Calculations with r2SCAN in VASP 6.6.1 have now been completed for 10 crystals of space group I-4 that contain oxygen, and the table presents the resulting density, volume per atom and minimum direct gap.

```
crystal     density (g/cm³)  volume per atom (Å³)  minimum direct gap (eV)
ZrHfTiGeO8            6.816                10.521                    3.943
ScHf2TaO8             9.027                10.897                    4.479
Zr2HfTiO8             6.758                10.992                    3.966
YHf2TaO8              9.076                11.509                    4.474
SrCaNbGaO6            5.369                11.949                    4.038
LaHf2TaO8             9.076                12.271                    4.463
Ca2WTeO8              5.483                13.114                    3.677
AgSnBO4               5.339                13.392                    1.504
BaCaW2O8              6.207                15.005                    4.695
Sc2CdO4               3.704                17.058                    3.502
```

A higher density is, for the most part, accompanied by a larger minimum direct gap. The comparison of LaHf2TaO8 with BaCaW2O8 runs against this tendency. Although the density of LaHf2TaO8 is higher, at 9.076 g/cm³ compared with 6.207 g/cm³, its minimum direct gap of 4.463 eV is smaller than the 4.695 eV of BaCaW2O8. Averaged over the 3 crystals that contain tantalum, the minimum direct gap is 4.472 eV. For the remaining crystals the mean is 3.618 eV. SrCaNbGaO6 and AgSnBO4 show that a similar density need not imply a similar minimum direct gap: their densities are 5.369 g/cm³ and 5.339 g/cm³, their minimum direct gaps 4.038 eV and 1.504 eV. The largest minimum direct gap in the table belongs to BaCaW2O8 (4.695 eV), the smallest to AgSnBO4 (1.504 eV).